Densities for a set of crystals that contain arsenic

For 9 crystals that contain arsenic, the densities below were calculated with PET-OMat-S+D3(BJ) in UPET 0.3.1. Unlike the other columns, the mean atomic mass comes from the formula, not from the calculations.

```
crystal             mean atomic mass (u)  density (g/cm³)
Mg2As2O7 (C2/m)                       28            3.900
Al5GaAs6 (Pmm2)                       55            3.969
Al2GaInSbAsP2 (Cm)                    62            4.286
Al3Ga2InAs6 (Pm)                      65            4.585
Al2GaSbAs2 (Imm2)                     66            4.427
Ga4As3P (P-43m)                       67            4.992
Al3Ga3Sb2As4 (Cm)                     69            4.657
Al2InSb2As (Cm)                       81            4.718
GaIn2As3 (Cc)                         87            5.459
```

GaIn2As3 has the highest density in the table, 5.459 g/cm³. Mg2As2O7 has the lowest density, 3.900 g/cm³. As a tendency, the mean atomic mass is higher where the density is higher. Al3Ga2InAs6 and Al2GaSbAs2 go against it. Although the density of Al3Ga2InAs6 (4.585 g/cm³) is higher than that of Al2GaSbAs2 (4.427 g/cm³), its mean atomic mass (65 u) is lower than the 66 u of Al2GaSbAs2. Why is Al2GaSbAs2 less dense than Al3Ga2InAs6 despite its heavier atoms? Each atom takes up more room, 24.711 Å³ against 23.683 Å³, and density is mean atomic mass divided by volume per atom.